Band gap, lattice parameter a and density across a set of crystals of space group Fm-3m that contain oxygen

Using SIESTA at the BLYP level, we computed the band gap, lattice parameter a and density of 6 crystals of space group Fm-3m that contain oxygen. The table collects these results. Mind that the mean atomic mass was not calculated in the same sense as the other columns: it is fixed by the chemical formula. One should expect band gaps from BLYP to be somewhat smaller than measured band gaps. These results do not establish that each crystal can be made. Some of the structures here exist only on paper.

| crystal | mean atomic mass (u) | band gap (eV) | a (Å) | density (g/cm³) |
|---|---|---|---|---|
| Ba2LaNbO6 | 60.25 | 2.9 | 8.8536 | 5.766 |
| Ba2LuNbO6 | 63.85 | 2.9 | 8.5505 | 6.784 |
| Ba2YNbO6 | 55.25 | 2.8 | 8.6147 | 5.740 |
| Ba2ScNbO6 | 50.85 | 2.6 | 8.3917 | 5.716 |
| Ba2ZrTiO6 | 50.97 | 2.2 | 8.3433 | 5.830 |
| TaFePb2O6 | 74.72 | 0.4 | 8.1797 | 9.068 |

In most cases, the crystal with the higher density also has the higher mean atomic mass. A counterexample is found in Ba2ZrTiO6 and Ba2LaNbO6: 5.830 g/cm³ against 5.766 g/cm³ in density, so Ba2ZrTiO6 has the higher density, but 50.97 u against 60.25 u in mean atomic mass, so its mean atomic mass is lower. Consider Ba2ScNbO6 5.716 g/cm³, Ba2YNbO6 5.740 g/cm³, Ba2LaNbO6 5.766 g/cm³. Only one element changes, down a group, and the density goes up at every step. No crystal in the table exceeds TaFePb2O6 in density (9.068 g/cm³), and none falls below Ba2ScNbO6 (5.716 g/cm³).